This table contains calculated densities of states near the Fermi level for 12 crystals that contain silicon. Method: LDA. Code: PySCF. Crystal structures were relaxed beforehand with PBEsol. Mean atomic mass: computed from the formula, independent of the calculations.

```
crystal      structure  DOS within 0.2 eV of the Fermi level (states/eV per atom)  mean atomic mass (u)
Si4Ge3C           Amm2                                                      0.105                    43
CoPdSi4         P4/mmm                                                      0.216                    46
SnGeSiC           Pmm2                                                      0.254                    58
TaSi2           P6_222                                                      0.354                    79
La2HgSi2Pb        Imm2                                                      0.355                   124
IrSi              Pnma                                                      0.418                   110
SiSn3            I-42d                                                      0.485                    96
HfSi2           P6/mmm                                                      0.513                    78
SiSn         NiAs type                                                      0.518                    73
Si2Sn           P6/mmm                                                      0.540                    58
Zr3Co3SiGe2        P-6                                                      0.749                    69
Ti3Co3SiGe2        P-6                                                      0.790                    55
```

No trend linking density of states near the Fermi level to mean atomic mass is evident in the data.